### Results for crystals that contain copper: density and volume per atom

For 11 crystals that contain copper, the density and volume per atom were calculated with PBEsol in VASP 6.6.1. The results are given below.

| crystal | density (g/cm³) | volume per atom (Å³) |
|---|---|---|
| CuCl (R3m) | 4.4 | 18.60 |
| MgCu2Br4 (P-1) | 4.4 | 25.23 |
| Cu2ZnSnS4 (I-42m) | 4.7 | 19.41 |
| Al3Cu2 (P1) | 4.7 | 14.55 |
| Cu2O (Pn-3m) | 6.3 | 12.63 |
| LaAl2Cu3 (Cmmm) | 6.4 | 16.52 |
| CuO (NiAs type) | 7.1 | 9.24 |
| CuO (rock salt) | 7.2 | 9.11 |
| NbCu (rock salt) | 8.0 | 16.18 |
| CuPd (CsCl type) | 10.8 | 13.01 |
| Cu5Au (P-62m) | 11.5 | 12.41 |

MgCu2Br4 shows the largest volume per atom in the table (25.23 Å³). The smallest volume per atom belongs to CuO (rock salt) (9.11 Å³). In general, a higher density goes with a smaller volume per atom in this table. Compare NbCu and Cu2O: the density is 8.0 g/cm³ for NbCu and 6.3 g/cm³ for Cu2O, so NbCu has the higher density. Its volume per atom is nevertheless larger, at 16.18 Å³ against 12.63 Å³. NbCu has the larger volume per atom of the two and is still denser than Cu2O. Its atoms are heavier on average (78.2 u against 47.7 u), and this accounts for the difference. Splitting the table, the 3 crystals that contain oxygen give a mean volume per atom of 10.33 Å³ and the others a mean of 16.99 Å³.